Crystals of space group P-3m1: density of states near the Fermi level and volume per atom

For 12 crystals of space group P-3m1, the density of states near the Fermi level and volume per atom were computed at the revPBE level with GPAW. The results are collected in the table. The mean atomic mass given in the table is derived from the formula, not from the calculations.

```
crystal  DOS within 0.2 eV of the Fermi level (states/eV per atom)  volume per atom (Å³)  mean atomic mass (u)
PdPt2                                                         1.92                  15.7                 165.5
SiSn                                                          0.28                  28.1                  73.4
MgAu2C2                                                       0.56                  14.8                  88.5
PdPtTe2                                                       0.54                  22.5                 139.2
MgTl2C2                                                       0.34                  18.0                  91.4
Cu2Pt                                                         0.38                  13.8                 107.4
NbMo2                                                         0.55                  16.6                  94.9
YAl2Ge2                                                       0.31                  21.5                  57.6
NbW2                                                          0.45                  16.8                 153.5
Ta2Nb                                                         1.36                  18.5                 151.6
YGe2Pb2                                                       0.37                  29.8                 129.7
Mg3TeO2                                                       0.18                  15.1                  38.8
```

The density of states near the Fermi level is mostly higher where the mean atomic mass is higher. An exception is formed by YGe2Pb2 and MgAu2C2: the mean atomic mass of YGe2Pb2 (129.7 u) is higher than that of MgAu2C2 (88.5 u), yet its density of states near the Fermi level (0.37 states/eV per atom) is lower than that of MgAu2C2 (0.56 states/eV per atom). For NbW2 relative to NbMo2, too, the tendency is not observed. With 153.5 u against 94.9 u, the mean atomic mass of NbW2 is higher, whereas its density of states near the Fermi level of 0.45 states/eV per atom is lower than the value of 0.55 states/eV per atom found for NbMo2. For the 3 crystals that contain platinum, the density of states near the Fermi level averages 0.95 states/eV per atom, whereas the remaining crystals average 0.49 states/eV per atom. A close match in the mean atomic mass is found between NbW2 and Ta2Nb (153.5 u and 151.6 u). Their densities of states near the Fermi level, 0.45 states/eV per atom and 1.36 states/eV per atom, are clearly apart. Volumes obtained with revPBE are usually slightly larger than measured ones, and densities are therefore slightly too low.